**Calculated mean nearest-neighbour distance and surface energy for a set of films with (010) faces that contain phosphorus**

The table below collects the mean nearest-neighbour distance and surface energy of 10 films with (010) faces that contain phosphorus, all of which were calculated at the MACE-MPA-0 level with MACE.

```
crystal          crystal structure    film  mean nearest-neighbour distance (Å)  surface energy (J/m²)
BaPSe3(010)                 P2_1/c  12.2 Å                                2.444                    0.3
AlIn4SbP4(010)                  Cm   6.3 Å                                2.501                    0.5
Al3SbAsP(010)                 Imm2   8.2 Å                                2.436                    0.6
NiAsP(010)                  Pca2_1  16.7 Å                                2.278                    0.6
Al2Ga3AsP4(010)                 Cm   3.9 Å                                2.330                    0.7
Al3Ga2P5(010)                   Cm   3.9 Å                                2.316                    0.7
MoAsP(010)                  Cmc2_1  11.5 Å                                2.360                    0.8
TaFeP(010)                    Pnma   3.5 Å                                2.365                    2.4
MnRuP2(010)                 Pmc2_1  12.2 Å                                2.263                    2.4
CoReP(010)                    Pnma   7.6 Å                                2.217                    2.4
```

In most of these crystals a larger mean nearest-neighbour distance is matched by a lower surface energy, although this holds as a tendency rather than a rule. One pair that goes against it is TaFeP(010) and NiAsP(010). Although TaFeP(010) has the larger mean nearest-neighbour distance, 2.365 Å compared with 2.278 Å, its surface energy of 2.4 J/m² is higher than the 0.6 J/m² of NiAsP(010).